# Volume per atom and band gap of crystals of space group R3

The table below lists the volume per atom and band gap of 12 crystals of space group R3, as calculated with PBEsol in VASP.

```
crystal,volume per atom (Å³),band gap (eV)
LuYAl2O6,11.126,4.1
LiTa2AuO6,11.431,1.6
ZnCdGePbO6,11.865,0.5
Co3MoGe4,13.020,0.0
KNaTaNbO6,13.979,4.1
Ga3AsN2,14.647,0.0
Ge4P7N,16.305,0.0
In6NiCu2Ag3Au3,18.916,0.0
LuAlGa2S6,19.141,1.3
ZnCdSi2Se6,21.635,0.4
K6NbAsSe8,30.936,1.3
K6NbSbSe8,31.350,1.4
```

The smallest volume per atom is obtained for LuYAl2O6, with 11.126 Å³, and the largest for K6NbSbSe8, with 31.350 Å³. The values of the band gap and of the volume per atom show no evident relation to each other in this table. Averaged over the 3 crystals that contain selenium, the volume per atom is 27.974 Å³, and averaged over the others, 14.492 Å³.